# Crystals of four elements: electron–phonon coupling constant and basal-plane Drude plasma energy

Calculations with PBEsol in the unnamed plane-wave code supply the electron–phonon coupling constant and basal-plane Drude plasma energy of 9 crystals of four elements, and these values make up the table below.

```
crystal,structure,electron–phonon coupling λ,basal-plane Drude plasma energy (eV)
Zr2HfCN2,I4/mmm,0.48,7.19
CuAgIrRu,P3m1,0.40,6.69
ZrHfCN,R3m,0.44,6.69
In2Cu2SnSb,P-4m2,0.38,6.48
TiVCN,R3m,0.63,5.50
Al3NiAgIr,P4mm,0.26,5.13
TaWMoAs3,R3,0.32,3.90
TiW2CN2,P-6m2,0.13,3.00
Ta2WCN2,P-6m2,0.30,2.81
```

A general tendency may be observed here: the higher the basal-plane Drude plasma energy, the larger, as a rule, the electron–phonon coupling constant. Consider, as a counterexample, CuAgIrRu and TiVCN. The basal-plane Drude plasma energy is 6.69 eV for CuAgIrRu and 5.50 eV for TiVCN, whereas the electron–phonon coupling constant is 0.40 and 0.63, so the electron–phonon coupling constant of CuAgIrRu is smaller despite its higher basal-plane Drude plasma energy. For the 3 crystals that contain tungsten, the mean electron–phonon coupling constant amounts to 0.25, compared with 0.43 for the remainder of the table.